For 6 crystals of space group R-3m, we calculated the static permittivity and band gap with PBEsol in VASP 6.6.1, and the results are collected in the table below.

| crystal | static relative permittivity | band gap (eV) |
|---|---|---|
| Mg2ZnCdS4 | 26.5 | 1.23 |
| LiYSe2 | 18.2 | 1.34 |
| NaN3 | 4.9 | 4.00 |
| Mg2AlGa3O8 | 9.6 | 3.48 |
| Ba2AuClO2 | 9.2 | 2.25 |
| Sr2BBrN2 | 7.8 | 2.39 |

Across the table, band gap and static permittivity broadly move in opposite directions. One departure from this trend involves Mg2AlGa3O8 and Ba2AuClO2: although the band gap of Mg2AlGa3O8 is larger (3.48 eV versus 2.25 eV), its static permittivity, 9.6, is higher than that of Ba2AuClO2, 9.2.